Results: maximum shift of a host atom and outward shift of the neighbours of molybdenum vacancies

The table below lists the maximum shift of a host atom and outward shift of the neighbours of 8 molybdenum vacancies, as calculated with PET-MAD-S 1.6 in UPET 0.3.1.

```json
[
  {"crystal": "MoO3", "crystal structure": "P2_1/c", "defect": "Mo vacancy (site 1 of 2), cell of 31 atoms", "max. shift of a host atom (Å)": 1.413, "mean outward shift of neighbours (Å)": -0.463},
  {"crystal": "Nb2MoSi6", "crystal structure": "C222", "defect": "Mo vacancy, cell of 35 atoms", "max. shift of a host atom (Å)": 0.103, "mean outward shift of neighbours (Å)": -0.033},
  {"crystal": "Mo3B2", "crystal structure": "P4/mbm", "defect": "Mo vacancy (6-fold site), cell of 29 atoms", "max. shift of a host atom (Å)": 0.052, "mean outward shift of neighbours (Å)": -0.032},
  {"crystal": "W7Mo", "crystal structure": "P-4m2", "defect": "Mo vacancy, cell of 31 atoms", "max. shift of a host atom (Å)": 0.121, "mean outward shift of neighbours (Å)": -0.027},
  {"crystal": "W2Mo3", "crystal structure": "C2/m", "defect": "Mo vacancy (site 2 of 2), cell of 24 atoms", "max. shift of a host atom (Å)": 0.037, "mean outward shift of neighbours (Å)": -0.019},
  {"crystal": "MoN", "crystal structure": "P6_3mc", "defect": "Mo vacancy (site 2 of 2), cell of 31 atoms", "max. shift of a host atom (Å)": 0.113, "mean outward shift of neighbours (Å)": 0.017},
  {"crystal": "W3Mo2N5", "crystal structure": "Cm", "defect": "Mo vacancy (site 1 of 2), cell of 29 atoms", "max. shift of a host atom (Å)": 0.109, "mean outward shift of neighbours (Å)": 0.060},
  {"crystal": "NbMoCN", "crystal structure": "P3m1", "defect": "Mo vacancy, cell of 35 atoms", "max. shift of a host atom (Å)": 0.112, "mean outward shift of neighbours (Å)": 0.089}
]
```

Of the crystals listed, the Mo vacancy in MoO3 has the largest maximum shift of a host atom, 1.413 Å, and the Mo vacancy in W2Mo3 has the smallest maximum shift of a host atom, 0.037 Å. For the crystals listed here, the outward shift of the neighbours and the maximum shift of a host atom appear to be unrelated.